Computed values of longitudinal speed of sound, Debye temperature and Young's modulus for crystals of three elements

The following table gives calculated values for the longitudinal speed of sound, Debye temperature and Young's modulus of 13 crystals of three elements. All values come from PET-MAD-S 1.6 calculations performed in UPET 0.3.1.

| crystal | structure | longitudinal speed of sound (km/s) | elastic Debye temperature (K) | Young's modulus (GPa) |
|---|---|---|---|---|
| GaCuTe2 | P4/mmm | 3.73 | 233.6 | 73.00 |
| HfWO4 | Pc | 5.67 | 435.9 | 240.19 |
| TiCu4Ir | F-43m | 5.24 | 406.1 | 227.95 |
| Cd5Pb3Te8 | Cm | 2.44 | 122.0 | 24.71 |
| Hg2SeS | P-4m2 | 2.98 | 146.1 | 36.51 |
| TiMoSi2 | Pmmm | 6.16 | 418.1 | 143.80 |
| TaWGe4 | P4/mmm | 5.34 | 445.2 | 312.73 |
| HfWO4 | P2_1/c | 6.09 | 423.6 | 223.82 |
| Ta3NbN5 | Cm | 6.13 | 491.8 | 329.39 |
| ZrNbGe4 | F222 | 5.60 | 437.0 | 216.38 |
| KNaAu4 | P6_3mc | 3.06 | 181.3 | 66.49 |
| Mg2AuN | R3m | 4.45 | 336.4 | 116.98 |
| YIn5N6 | P31m | 5.48 | 361.1 | 128.00 |

The extremes of the Debye temperature in this set are Ta3NbN5, at 491.8 K, and Cd5Pb3Te8, at 122.0 K, the former being the highest and the latter the lowest. As a rule, those crystals whose Young's modulus is higher also have a Debye temperature that is higher.

Not every pair follows the trend. TiCu4Ir, whose Young's modulus is higher than that of ZrNbGe4 (227.95 GPa versus 216.38 GPa), has a Debye temperature of 406.1 K, which is lower than the 437.0 K found for ZrNbGe4. Splitting the table into the 3 crystals that contain tungsten and the remainder gives mean Debye temperatures of 434.9 K and 313.4 K, respectively.